Computed maximum atomic spin moment and density of states near the Fermi level for sheets that contain vanadium

The table below collects the maximum atomic spin moment and density of states near the Fermi level for 16 sheets that contain vanadium, computed with LDA in SIESTA. One thing to keep in mind is that the structures were relaxed beforehand with a different method, PBE+D3(BJ).

```
crystal	form	max. spin moment of an atom (μB)	DOS within 0.2 eV of the Fermi level (states/eV per atom)
Zr2HfVSe8	2 layers	1.193	0.4
Ta3VSe8	single layer	0.587	0.5
VSnS4	single layer	0.659	0.5
VSnSe2S2	2 layers	0.766	0.5
Hf2VSe2S4	2 layers	1.123	0.5
HfVSe4	2 layers	1.154	0.5
Hf2VSe6	single layer	1.192	0.5
HfVS4	single layer	0.960	0.5
HfVTe4	2 layers	1.513	0.6
TiVS4	2 layers	0.113	0.6
ZrHfVSe6	single layer	1.834	0.7
VMn2SbTe5	single layer	4.126	0.7
VSe2	2 layers	0.007	0.8
VBrO	2 layers	1.925	0.9
NbVS4	2 layers	0.470	0.9
VPBr	4 layers	0.228	1.0
```

There is no obvious connection in this table between the maximum atomic spin moment of a crystal and its density of states near the Fermi level. Of all the crystals here, VMn2SbTe5 gives the largest maximum atomic spin moment, 4.126 μB, and VSe2 the smallest maximum atomic spin moment, 0.007 μB.